# Films with (101) faces: work function and density of states near the Fermi level

This table holds work function and density of states near the Fermi level for 10 films with (101) faces. The values come from PBE calculations run in VASP. The crystal structures had been relaxed with PBEsol before these calculations.

| crystal | crystal structure | film | work function (eV) | DOS within 0.2 eV of the Fermi level (states/eV per atom) |
|---|---|---|---|---|
| Zr2Si(101) | I4/mcm | 8.2 Å | 3.311 | 0.876 |
| KFe2As2(101) | I4/mmm | 7.1 Å | 3.936 | 0.736 |
| AlNi(101) | CsCl type | 12.2 Å | 4.767 | 0.446 |
| TiGa(101) | P4/mmm | 9.1 Å | 4.307 | 1.064 |
| SrNi2Ge2(101) | I4/mmm | 11.5 Å | 4.338 | 0.662 |
| Al2Cu(101) | I4/mcm | 3.7 Å | 4.447 | 0.524 |
| BaRu2P2(101) | I4/mmm | 7.6 Å | 4.247 | 0.766 |
| CoNiSi4(101) | P4/mmm | 12.3 Å | 4.901 | 0.256 |
| CsFe2As2(101) | I4/mmm | 7.2 Å | 3.523 | 0.760 |
| Ni2B(101) | I4/mcm | 8.0 Å | 4.846 | 0.616 |

The work function ranges from 3.311 eV for Zr2Si(101) up to 4.901 eV for CoNiSi4(101). The density of states near the Fermi level and the work function tend to move in opposite directions: a higher density of states near the Fermi level usually comes with a smaller work function. The tendency does not hold for TiGa(101) and CsFe2As2(101). The density of states near the Fermi level of TiGa(101) is higher, at 1.064 states/eV per atom against 0.760 states/eV per atom, but its work function is larger: 4.307 eV against 3.523 eV. Averaged over the 4 crystals that contain nickel, the work function is 4.713 eV, against 3.962 eV for the rest.